**Computed band gaps of crystals that contain tungsten**

For 13 crystals that contain tungsten, the band gaps were calculated with HSE06 using VASP, and the results are collected in the table. Before these calculations, the structures were relaxed with PBE. The mean atomic mass was taken from the chemical formula and was not calculated.

| crystal | mean atomic mass (u) | band gap (eV) |
|---|---|---|
| WSe3 (P6/mmm) | 105 | 0.00 |
| Ba3WS6 (Fm-3m) | 79 | 0.66 |
| RuWN2 (P3m1) | 78 | 0.00 |
| WO2 (rutile) | 72 | 0.00 |
| TiWCN (P3m1) | 64 | 0.00 |
| Rb2WCl6 (Fm-3m) | 63 | 0.00 |
| Nb2CrWN4 (P-3m1) | 60 | 0.00 |
| TiAg2WO6 (R3) | 54 | 2.99 |
| TiCu2WO6 (R3) | 45 | 1.40 |
| TiWO5 (Cc) | 45 | 3.24 |
| TiWO5 (I4mm) | 45 | 1.88 |
| Na2TiWO6 (R3) | 37 | 3.45 |
| Li2TiWO6 (Pmm2) | 34 | 2.49 |

The band gap and the mean atomic mass mostly ran in opposite directions: crystals with a larger band gap generally showed a lower mean atomic mass. Ba3WS6 did not follow this tendency. Its band gap was larger than that of Rb2WCl6 (0.66 eV against 0.00 eV), yet its mean atomic mass was higher, at 79 u against 63 u. The tendency was also broken by TiAg2WO6 and TiCu2WO6. At 2.99 eV, the band gap of TiAg2WO6 was larger than the 1.40 eV of TiCu2WO6, but the mean atomic mass of TiAg2WO6, at 54 u, was higher than the 45 u found for TiCu2WO6. We compared the 7 crystals that contain oxygen with the rest: their mean band gap was 2.21 eV, compared with 0.11 eV for the others.